**A comparison of effective hole mass, band gap and effective electron mass across crystals of four elements**

For this report I calculated the effective hole mass, band gap and effective electron mass of 10 crystals of four elements, using PBEsol in GPAW 26.7.0, and the results are gathered in the table below. Before these calculations, the structures were relaxed using a different method, r2SCAN. The mean atomic mass in the table is not a calculated result, as it follows directly from the chemical formula.

| crystal | structure | hole mass (mₑ) | mean atomic mass (u) | band gap (eV) | electron mass (mₑ) |
|---|---|---|---|---|---|
| CsCaIBr2 | P4/mmm | 1.16 | 91.9 | 4.0 | 0.31 |
| SnPbCl2F2 | P4mm | 1.19 | 72.5 | 2.5 | 0.44 |
| SrZrAl2O6 | P4/mmm | 0.78 | 32.9 | 1.7 | 0.60 |
| SnPbI2F2 | P4mm | 1.30 | 103.0 | 1.7 | 0.37 |
| BaSrCu4O4 | I-4m2 | 1.38 | 54.3 | 1.6 | 0.36 |
| Al2Ga4As3P3 | P1 | 0.24 | 54.2 | 1.3 | 0.18 |
| Zn2AlCuTe4 | I-42m | 0.23 | 91.5 | 1.0 | 0.09 |
| MgZnHgTe3 | Cm | 0.16 | 112.2 | 0.7 | 0.07 |
| TiCdCu2Se4 | I-42m | 1.57 | 75.4 | 0.4 | 0.81 |
| Al2GaInSb4 | P1 | 0.08 | 90.7 | 0.3 | 0.04 |

The effective electron mass ranges from 0.04 mₑ for Al2GaInSb4 up to 0.81 mₑ for TiCdCu2Se4. On the whole, crystals with a larger effective hole mass also have a larger effective electron mass, although the pattern is not perfect. BaSrCu4O4 goes against this. Its effective hole mass is larger than that of SrZrAl2O6 (1.38 mₑ against 0.78 mₑ), yet its effective electron mass is smaller (0.36 mₑ against 0.60 mₑ).